The table below lists 12 point defects in crystals that contain nitrogen with their defect formation energy, outward shift of the neighbours and maximum shift of a host atom, all calculated with PET-MAD-S 1.6 in UPET.

```
crystal	crystal structure	defect	defect formation energy (eV)	mean outward shift of neighbours (Å)	max. shift of a host atom (Å)
Zr2Hf2CN3	R-3m	Hf-on-Zr antisite, cell of 32 atoms	0.03	-0.03	0.035
Zr2Hf2C3N	R3m	C-on-N antisite, cell of 32 atoms	1.98	-0.02	0.022
TiWN2	Cm	W-on-Ti antisite (site 2 of 2), cell of 24 atoms	3.10	-0.01	0.033
TaNbN2	Pmm2	N vacancy (next to 2 Nb and 4 Ta), cell of 31 atoms	3.53	0.01	0.021
Ti2NbN3	Immm	Nb vacancy, cell of 29 atoms	1.15	0.02	0.116
ZrTi7N4	Amm2	N vacancy (site 1 of 3), cell of 23 atoms	4.82	0.02	0.033
Nb2CN	Pmm2	N vacancy, cell of 31 atoms	3.75	0.02	0.056
ZrHfTi2N4	Pmmm	Hf vacancy, cell of 31 atoms	3.38	0.03	0.126
TaW2Mo2N5	P-6m2	Mo vacancy, cell of 39 atoms	-1.13	0.04	0.127
Al2CuSiN4	P-6m2	Al-on-Si antisite, cell of 32 atoms	-0.34	0.09	0.089
Al3PN2	P3m1	P-on-Al antisite (next to 3 N), cell of 24 atoms	5.03	0.13	0.514
GaIn2As2N	P3m1	In-on-Ga antisite, cell of 24 atoms	0.70	0.15	0.148
```

- There is a tendency for a larger outward shift of the neighbours to come with a larger maximum shift of a host atom, with some exceptions.
- The trend does not hold for the N vacancy in TaNbN2 and the Hf-on-Zr antisite in Zr2Hf2CN3. The outward shift of the neighbours is 0.01 Å for the N vacancy in TaNbN2 and -0.03 Å for the Hf-on-Zr antisite in Zr2Hf2CN3, while the maximum shift of a host atom is 0.021 Å for the N vacancy in TaNbN2, which is smaller than the 0.035 Å of the Hf-on-Zr antisite in Zr2Hf2CN3.
- Likewise, the Al-on-Si antisite in Al2CuSiN4 has a larger outward shift of the neighbours than the Hf vacancy in ZrHfTi2N4 (0.09 Å vs. 0.03 Å) but a maximum shift of a host atom that is smaller (0.089 Å vs. 0.126 Å).

These are neutral defects, and the energies refer to exchange of atoms with the pure elements.